Below are the change in volume per atom and distance to the site's neighbours of 15 point defects in crystals that contain arsenic. Each value comes from a PBEsol calculation carried out in VASP.

| crystal | crystal structure | defect | change in volume (%) | mean distance to neighbours (Å) |
|---|---|---|---|---|
| InAs | wurtzite | Te-doped, cell of 36 atoms | 2.0 | 2.89 |
| CaMgZn4As4 | P2/m | Lu-doped, cell of 40 atoms | −0.6 | 2.87 |
| GaAl3As4 | C2/m | 25% Se, −1.2% biaxial strain in the (11-20) plane | 0.4 | 2.74 |
| SrAg4SbAs | R3m | Ge-doped, cell of 28 atoms | 0.2 | 2.67 |
| AlGaInAs3 | Imm2 | 6.67% Se | 1.1 | 2.64 |
| TaNbAsP | Imm2 | Zr-doped, cell of 36 atoms | 0.8 | 2.61 |
| GaInAs2 | Cm | Cd-doped, cell of 24 atoms | −0.7 | 2.59 |
| Ga2SbAs | P3m1 | 11.1% S | 0.2 | 2.51 |
| Ga5InAs5P | P3m1 | S-doped, cell of 36 atoms | 0.5 | 2.47 |
| Al2InAs3 | P3m1 | Si-doped, cell of 24 atoms | −0.2 | 2.44 |
| Ga6SbAs5 | R3 | Si-doped, cell of 24 atoms | 0.1 | 2.43 |
| ScAlInAs3 | P3m1 | 16.7% C | −8.2 | 2.40 |
| Al5GaAs6 | Pmm2 | P-doped, cell of 24 atoms | −1.0 | 2.39 |
| AlGa5As6 | R3 | O-doped, cell of 24 atoms | −3.5 | 2.20 |
| Li2BiAsO6 | R3 | P-doped, cell of 40 atoms | −1.6 | 1.74 |

The change in volume per atom ranges from −8.2 % for ScAlInAs3 with 16.7% C up to 2.0 % for Te-doped InAs. On the whole, the distance to the site's neighbours is larger where the change in volume per atom is larger, although the rule is not strict. One exception is S-doped Ga5InAs5P, which has a larger change in volume per atom than Lu-doped CaMgZn4As4 (0.5 % against −0.6 %) but a smaller distance to the site's neighbours (2.47 Å against 2.87 Å).